**Computed Fermi velocity, density of states near the Fermi level and lattice parameter a across crystals with the hcp structure**

This table gathers calculated values of Fermi velocity, density of states near the Fermi level and lattice parameter a for 12 crystals with the hcp structure. The calculations used PBE and were run in VASP.

```
crystal  mean Fermi velocity (×10⁵ m/s)  DOS within 0.2 eV of the Fermi level (states/eV per atom)  a (Å)
In                               13.415                                                      0.463  3.427
Os                                7.680                                                      0.602  2.754
K                                 7.903                                                      0.747  4.668
Rb                                6.842                                                      0.909  5.012
Fe                                3.490                                                      1.271  2.459
Sr                                2.653                                                      1.384  4.249
Cr                                3.125                                                      1.579  2.484
V                                 3.103                                                      1.804  2.612
Ho                                0.852                                                      5.150  3.668
Tb                                0.832                                                      5.974  3.600
Sm                                0.691                                                      7.018  3.817
Tm                                0.477                                                      7.610  3.652
```

The density of states near the Fermi level and the Fermi velocity broadly move in opposite directions: where the density of states near the Fermi level is higher, the Fermi velocity is mostly lower. The trend does not hold for K and Os. Although K has the higher density of states near the Fermi level (0.747 states/eV per atom versus 0.602 states/eV per atom), its Fermi velocity of 7.903 ×10⁵ m/s is higher than the 7.680 ×10⁵ m/s of Os. At the two ends of the Fermi velocity range sit In, with 13.415 ×10⁵ m/s, and Tm, with 0.477 ×10⁵ m/s.